The table below gives elastic constant C13 and volume per atom for 18 crystals that contain sulfur. All values were obtained from MACE-MPA-0 calculations carried out in MACE 0.3.16.

| crystal | structure | C13 (GPa) | volume per atom (Å³) |
|---|---|---|---|
| LaTiSO6 | P312 | 104.1 | 12.212 |
| AlAuS2 | P-3m1 | 77.4 | 17.555 |
| Mg2Cd2SO3 | P4/mmm | 75.0 | 13.996 |
| ZnBeS2 | P-4m2 | 63.0 | 17.204 |
| ScAgSO | P3m1 | 52.0 | 18.468 |
| GaCuSO | P3m1 | 51.5 | 15.502 |
| HgPbS2 | R-3m | 48.8 | 23.933 |
| MgCu4S5 | R3m | 46.3 | 18.977 |
| MgHgS2 | P-4m2 | 45.1 | 25.094 |
| SrMgSO | R3m | 43.4 | 17.688 |
| ZnPb6S7 | R-3m | 43.0 | 25.521 |
| LiMg2InS4 | I-42m | 40.0 | 23.228 |
| Mg4CdS5 | R3m | 36.6 | 23.803 |
| MgZn3TeS3 | P3m1 | 33.6 | 23.140 |
| Zn4Hg4TeSe3S4 | P3m1 | 32.2 | 26.073 |
| Zn2Cd4Se5S | P3m1 | 29.8 | 27.328 |
| Na2Li2SO | R-3m | 28.3 | 16.916 |
| CsErS4 | P4/nbm | 18.1 | 25.718 |

The elastic constant C13 ranges from 18.1 GPa for CsErS4 to 104.1 GPa for LaTiSO6. In general, the elastic constant C13 is lower where the volume per atom is larger, with some exceptions. HgPbS2 runs against this trend. Its volume per atom is larger than that of Na2Li2SO (23.933 Å³ against 16.916 Å³), yet its elastic constant C13 is higher (48.8 GPa against 28.3 GPa).